Calculated minimum optical phonon frequency, mean nearest-neighbour distance and density of crystals that contain bismuth

The table below lists the minimum optical phonon frequency, mean nearest-neighbour distance and density of 10 crystals that contain bismuth, all calculated with PBEsol in the unnamed code.

<table>
<tr><th>crystal</th><th>min. optical phonon at Γ (cm⁻¹)</th><th>mean nearest-neighbour distance (Å)</th><th>density (g/cm³)</th></tr>
<tr><td>Ba2Na4SrCaBi4 (C2/m)</td><td>17.1</td><td>3.2080</td><td>5.588</td></tr>
<tr><td>In2BiSbTe4 (C2/m)</td><td>48.5</td><td>3.1239</td><td>7.068</td></tr>
<tr><td>Cs2CuBiCl6 (Fm-3m)</td><td>44.3</td><td>2.7300</td><td>4.480</td></tr>
<tr><td>Ti3Nb3Bi2 (R32)</td><td>69.5</td><td>2.7085</td><td>9.511</td></tr>
<tr><td>LiBiSe3 (R-3c)</td><td>-86.7</td><td>2.5285</td><td>6.251</td></tr>
<tr><td>AlGa3Bi3N (Pmm2)</td><td>-140.8</td><td>2.4809</td><td>7.347</td></tr>
<tr><td>LiBiS3 (R-3c)</td><td>-110.2</td><td>2.4261</td><td>4.793</td></tr>
<tr><td>TaSn2BiO6 (P4/mmm)</td><td>-223.6</td><td>2.2153</td><td>8.114</td></tr>
<tr><td>TaPb2BiO6 (I4/m)</td><td>-128.3</td><td>2.1444</td><td>10.095</td></tr>
<tr><td>ScAl2BiO6 (P2_1/c)</td><td>-97.7</td><td>1.8478</td><td>5.652</td></tr>
</table>

- Crystals with a larger mean nearest-neighbour distance tend to have a higher minimum optical phonon frequency as well, though not in every case.
- Not every crystal fits. Ba2Na4SrCaBi4 has a mean nearest-neighbour distance of 3.2080 Å and Ti3Nb3Bi2 one of 2.7085 Å, so the mean nearest-neighbour distance of Ba2Na4SrCaBi4 is larger. Yet the minimum optical phonon frequency of Ba2Na4SrCaBi4 is lower: 17.1 cm⁻¹ against 69.5 cm⁻¹.
- Ti3Nb3Bi2 has the highest minimum optical phonon frequency in the table, at 69.5 cm⁻¹, and TaSn2BiO6 the lowest, at -223.6 cm⁻¹.

If you spot a negative phonon frequency in the table, read it as an imaginary frequency. Its presence means the structure is not stable as it stands.